Below you'll find the density and mean nearest-neighbour distance of 12 crystals that contain nickel. Everything was calculated in SevenNet at the SevenNet-l3i5 level.

| crystal | density (g/cm³) | mean nearest-neighbour distance (Å) |
|---|---|---|
| Ni7Si2Ge2 (P3m1) | 7.7 | 2.33 |
| Cd3Ni4Si3 (Pm) | 7.2 | 2.41 |
| Al4NiMo (I4/mmm) | 4.2 | 2.57 |
| MnFe2Ni9 (P4/mmm) | 8.7 | 2.49 |
| NiPtSi2 (Pmn2_1) | 9.3 | 2.35 |
| Na2NiO2 (P2_1/m) | 3.7 | 2.08 |
| TiNiGe2 (Pmn2_1) | 7.1 | 2.49 |
| Mn2FeNi (P4mm) | 8.6 | 2.45 |
| CoNiB (Ima2) | 8.2 | 2.12 |
| SrCoNiAs2 (I-4m2) | 6.5 | 2.54 |
| VNiSb (half-Heusler) | 7.5 | 2.56 |
| Ni6SiSe2 (I4mm) | 7.6 | 2.40 |

The largest mean nearest-neighbour distance in the table belongs to Al4NiMo, at 2.57 Å, and the smallest to Na2NiO2, at 2.08 Å. As far as this table goes, mean nearest-neighbour distance and density look unrelated. If you only looked at mean nearest-neighbour distance, you'd call Al4NiMo (2.57 Å) and VNiSb (2.56 Å) alike. Their density of 4.2 g/cm³ and 7.5 g/cm³ says otherwise.